Listed below are the minimum direct gap, effective hole mass and volume per atom of 14 crystals of space group Cm that contain selenium, each of them calculated at the r2SCAN+D3(BJ) level with VASP.

| crystal | minimum direct gap (eV) | hole mass (mₑ) | volume per atom (Å³) |
|---|---|---|---|
| Mo4Se3S5 | 1.5 | 0.81 | 18.861 |
| TiPt2Se4S2 | 0.8 | 0.83 | 20.943 |
| WMoSe3S | 1.5 | 0.87 | 19.906 |
| Al6Se5S | 1.7 | 0.52 | 24.341 |
| Ga3InSe4 | 1.2 | 0.28 | 25.752 |
| W2TeSe2S | 1.4 | 0.90 | 21.235 |
| BiSb3Te5Se | 0.3 | 0.11 | 32.501 |
| AlIn7Se8 | 1.0 | 0.27 | 29.034 |
| In2TeSe | 0.7 | 0.20 | 32.956 |
| W4Te3Se5 | 1.2 | 0.98 | 22.489 |
| In4Te2SeS | 0.6 | 0.21 | 31.921 |
| Mo2TeSe2S | 0.8 | 1.05 | 20.937 |
| W3TeSe2S3 | 1.2 | 0.77 | 20.056 |
| Mo4Se5S3 | 1.6 | 0.85 | 19.556 |

- Looking across the table, the volume per atom is mostly smaller where the effective hole mass is larger, even if this does not hold for every pair of crystals.
- W4Te3Se5 runs against this tendency: its effective hole mass of 0.98 mₑ is larger than that of Mo4Se3S5 (0.81 mₑ), yet its volume per atom, 22.489 Å³, is larger than the 18.861 Å³ found for Mo4Se3S5.
- The largest effective hole mass in the table is found for Mo2TeSe2S, namely 1.05 mₑ, and the smallest for BiSb3Te5Se, namely 0.11 mₑ.